### Crystals that contain beryllium: density, effective hole mass and band gap

The table below lists density, effective hole mass and band gap for 20 crystals that contain beryllium, calculated with PBEsol in VASP.

```json
[
  {"crystal": "BeCd4Te5", "structure": "R3m", "density (g/cm³)": 5.732, "hole mass (mₑ)": 0.2, "band gap (eV)": 0.88},
  {"crystal": "Zn2BeHgTe4", "structure": "Pm", "density (g/cm³)": 6.329, "hole mass (mₑ)": 0.2, "band gap (eV)": 0.82},
  {"crystal": "Be2Cd4Te3Se3", "structure": "P3m1", "density (g/cm³)": 5.547, "hole mass (mₑ)": 0.2, "band gap (eV)": 0.30},
  {"crystal": "BeAl2SiAs4", "structure": "I-42m", "density (g/cm³)": 3.884, "hole mass (mₑ)": 0.2, "band gap (eV)": 1.05},
  {"crystal": "Be2GeSnP4", "structure": "I-4", "density (g/cm³)": 3.763, "hole mass (mₑ)": 0.2, "band gap (eV)": 0.76},
  {"crystal": "Mg2Zn3BeTe6", "structure": "P3m1", "density (g/cm³)": 4.919, "hole mass (mₑ)": 0.3, "band gap (eV)": 1.49},
  {"crystal": "Be7HgTe8", "structure": "Pm", "density (g/cm³)": 5.667, "hole mass (mₑ)": 0.3, "band gap (eV)": 1.04},
  {"crystal": "BeCd2SeS2", "structure": "Imm2", "density (g/cm³)": 4.800, "hole mass (mₑ)": 0.3, "band gap (eV)": 1.54},
  {"crystal": "BeCd3Se2S2", "structure": "P3m1", "density (g/cm³)": 4.993, "hole mass (mₑ)": 0.3, "band gap (eV)": 0.84},
  {"crystal": "Be2Cd4Se3S3", "structure": "P3m1", "density (g/cm³)": 4.896, "hole mass (mₑ)": 0.4, "band gap (eV)": 0.94},
  {"crystal": "Be4PbSe4S", "structure": "Imm2", "density (g/cm³)": 5.041, "hole mass (mₑ)": 0.4, "band gap (eV)": 0.45},
  {"crystal": "BePbSeS", "structure": "P3m1", "density (g/cm³)": 5.712, "hole mass (mₑ)": 0.4, "band gap (eV)": 0.38},
  {"crystal": "Zn3Be2SeS4", "structure": "R3m", "density (g/cm³)": 3.939, "hole mass (mₑ)": 0.5, "band gap (eV)": 2.71},
  {"crystal": "Zn2BeS3", "structure": "R3m", "density (g/cm³)": 3.723, "hole mass (mₑ)": 0.5, "band gap (eV)": 2.78},
  {"crystal": "MgBeCd2S4", "structure": "P3m1", "density (g/cm³)": 3.721, "hole mass (mₑ)": 0.5, "band gap (eV)": 1.70},
  {"crystal": "ZnBeS2", "structure": "P-6m2", "density (g/cm³)": 3.295, "hole mass (mₑ)": 0.5, "band gap (eV)": 2.05},
  {"crystal": "ZnBe2N2", "structure": "P-3m1", "density (g/cm³)": 4.827, "hole mass (mₑ)": 0.6, "band gap (eV)": 3.26},
  {"crystal": "Be8S7O", "structure": "Imm2", "density (g/cm³)": 2.364, "hole mass (mₑ)": 0.7, "band gap (eV)": 2.58},
  {"crystal": "MgBeC4", "structure": "Cmmm", "density (g/cm³)": 2.045, "hole mass (mₑ)": 1.5, "band gap (eV)": 1.84},
  {"crystal": "MgBe5B4O12", "structure": "P2/m", "density (g/cm³)": 3.141, "hole mass (mₑ)": 1.8, "band gap (eV)": 5.17}
]
```

The band gap ranges from 0.30 eV for Be2Cd4Te3Se3 to 5.17 eV for MgBe5B4O12. As a tendency, the crystals whose band gap is larger also show a larger effective hole mass.

BeAl2SiAs4 and BePbSeS do not follow the tendency. The band gap is 1.05 eV for BeAl2SiAs4 and 0.38 eV for BePbSeS, so larger for BeAl2SiAs4, while the effective hole mass of BeAl2SiAs4 (0.2 mₑ) is smaller than that of BePbSeS (0.4 mₑ). Averaged over the 4 crystals that contain magnesium, the band gap is 2.55 eV, against 1.40 eV for the remaining crystals.